### Mean nearest-neighbour distance, minimum direct gap and Poisson's ratio of crystals of space group F-43m

The table lists the mean nearest-neighbour distance, minimum direct gap and Poisson's ratio of 8 crystals of space group F-43m, calculated with r2SCAN in the unnamed plane-wave code.

```
crystal,mean nearest-neighbour distance (Å),minimum direct gap (eV),Poisson's ratio
SiGeO4,1.62,5.13,0.3584
SnSiO4,1.66,3.75,0.4053
CsLiCrO4,1.92,3.30,0.3334
CsLiMoO4,2.03,5.06,0.3333
CsLiWO4,2.04,5.06,0.3292
LiScCo4Se8,2.42,1.10,0.3323
ReTeS,2.49,0.78,0.2506
TiMnIrGe,2.58,0.84,0.2883
```

The Poisson's ratio of SnSiO4 is the highest in the table, at 0.4053, and that of ReTeS the lowest, at 0.2506. On the whole, the Poisson's ratio falls as the mean nearest-neighbour distance rises. For SnSiO4 and SiGeO4 the order is different: SnSiO4 has the larger mean nearest-neighbour distance (1.66 Å versus 1.62 Å), while its Poisson's ratio (0.4053) is higher than that of SiGeO4 (0.3584).

Such calculations cannot confirm that all of these crystals can be made. Some have so far existed only on paper.